Results for sheets that contain tin: density of states near the Fermi level, mean nearest-neighbour distance and energy above the bulk

Below are 8 sheets that contain tin with their density of states near the Fermi level, mean nearest-neighbour distance and energy above the bulk. All values were calculated with r2SCAN+D3(BJ) in VASP.

```
crystal             form  DOS within 0.2 eV of the Fermi level (states/eV per atom)  mean nearest-neighbour distance (Å)  energy above the bulk (J/m²)
NbSnSe4     single layer                                                       0.44                               2.6272                          0.36
TaSnSeS3        2 layers                                                       0.39                               2.4884                          0.35
TaSnSe2S2   single layer                                                       0.38                               2.5225                          0.32
SnTeS           3 layers                                                       0.24                               2.7274                          0.33
TiTaSnS6    single layer                                                       0.19                               2.4257                          0.35
TiSnSe2S2   single layer                                                       0.18                               2.5110                          0.32
HfSnTe2Se2  single layer                                                       0.16                               2.7365                          0.29
ZrSnSe4     single layer                                                       0.14                               2.6900                          0.32
```

The density of states near the Fermi level is highest for NbSnSe4, at 0.44 states/eV per atom, and lowest for ZrSnSe4, at 0.14 states/eV per atom. On the whole, crystals with a higher energy above the bulk also have a higher density of states near the Fermi level, though not without exceptions. There are exceptions, such as TiTaSnS6 compared with TaSnSe2S2. The energy above the bulk is higher for TiTaSnS6, at 0.35 J/m² rather than 0.32 J/m², and yet the density of states near the Fermi level is lower, at 0.19 states/eV per atom rather than 0.38 states/eV per atom.